### The band gap, density and lattice parameter a of crystals of space group Imm2 that contain arsenic

We calculated the band gap, density and lattice parameter a of 10 crystals of space group Imm2 that contain arsenic with PBEsol in Quantum ESPRESSO 7.5. The table reports the results. Unlike the other columns, the mean atomic mass requires no calculation beyond the formula.

| crystal | band gap (eV) | density (g/cm³) | mean atomic mass (u) | a (Å) |
|---|---|---|---|---|
| In3AsPN | 0.000 | 5.7 | 77 | 4.006 |
| Ga2In3As2N3 | 0.000 | 6.3 | 68 | 3.637 |
| In3AsN2 | 0.000 | 6.6 | 75 | 3.726 |
| AlInSbAs3 | 0.000 | 4.8 | 81 | 4.191 |
| AlIn2As2N | 0.000 | 5.5 | 70 | 3.812 |
| Al3AsN2 | 0.000 | 3.8 | 31 | 3.265 |
| Ga3AsN2 | 0.000 | 6.0 | 52 | 3.431 |
| AlIn2As3 | 0.285 | 5.1 | 80 | 4.203 |
| Al2BAs3 | 0.616 | 4.1 | 48 | 3.757 |
| Ga3AsP2 | 1.294 | 4.6 | 58 | 3.898 |

On the whole, the crystals with the higher mean atomic mass are also those with the larger lattice parameter a. One exception is In3AsN2. Its mean atomic mass of 75 u exceeds the 58 u of Ga3AsP2, but its lattice parameter a (3.726 Å) is smaller than that of Ga3AsP2 (3.898 Å). A further exception appears when Ga2In3As2N3 is compared with Al2BAs3. Here Ga2In3As2N3 shows the higher mean atomic mass (68 u against 48 u). Yet its lattice parameter a of 3.637 Å is smaller than the 3.757 Å found for Al2BAs3. For the 6 crystals that contain nitrogen, the mean lattice parameter a is 3.646 Å. It is 4.012 Å for all other crystals. The lattice parameter a climbs steadily in the series Al3AsN2 3.265 Å, Ga3AsN2 3.431 Å, In3AsN2 3.726 Å, in which one element descends its group. At 4.203 Å, the lattice parameter a of AlIn2As3 is the largest in the table. At the other end stands Al3AsN2, with 3.265 Å. Calculations with PBEsol usually underestimate band gaps compared with measurement.